The distance to the site's neighbours and change in volume per atom of 14 point defects in crystals that contain bismuth were computed at the PBE+D3(BJ) level with VASP. The table below gives the results.

```
crystal       crystal structure                      defect  mean distance to neighbours (Å)  change in volume (%)
BiSbTeSe2                  P2/m                       25% P                            2.706                  -4.6
Bi2Sb4Te9                 P-3m1                    11.1% As                            2.922                  -4.6
Bi3Se4                     R-3m                       25% P                            2.915                  -4.6
BiTeI                    P6_3mc   S-doped, cell of 24 atoms                            2.801                  -2.4
BiSb3Se6                    R3m                     4.17% P                            2.720                  -1.5
BiAsTe2Se                   R3m                     14.3% P                            2.816                  -1.2
BiSbTe3                    P2/m                      25% Pb                            3.172                  -0.9
BiSb3Te5S                   R3m  Se-doped, cell of 40 atoms                            2.831                  -0.6
CuBiSCl2                   Cmcm                    16.7% Sn                            2.980                  -0.5
BiSbTe2                    P3m1  In-doped, cell of 36 atoms                            2.901                   0.0
Bi2TeI                     R-3m                      25% Br                            2.966                   0.5
Bi3Sb3Te5Se4                 Cm  Cl-doped, cell of 30 atoms                            3.178                   0.8
Bi2Se3                     R-3m                    16.7% Cl                            3.161                   1.9
InBi3Se3S3                   Cm   I-doped, cell of 30 atoms                            3.277                   2.3
```

Crystals with a larger change in volume per atom mostly had a larger distance to the site's neighbours as well. BiAsTe2Se with 14.3% P and Bi2Sb4Te9 with 11.1% As went against this tendency. BiAsTe2Se with 14.3% P had the larger change in volume per atom (-1.2 % against -4.6 %), yet its distance to the site's neighbours (2.816 Å) was smaller than that of Bi2Sb4Te9 with 11.1% As (2.922 Å).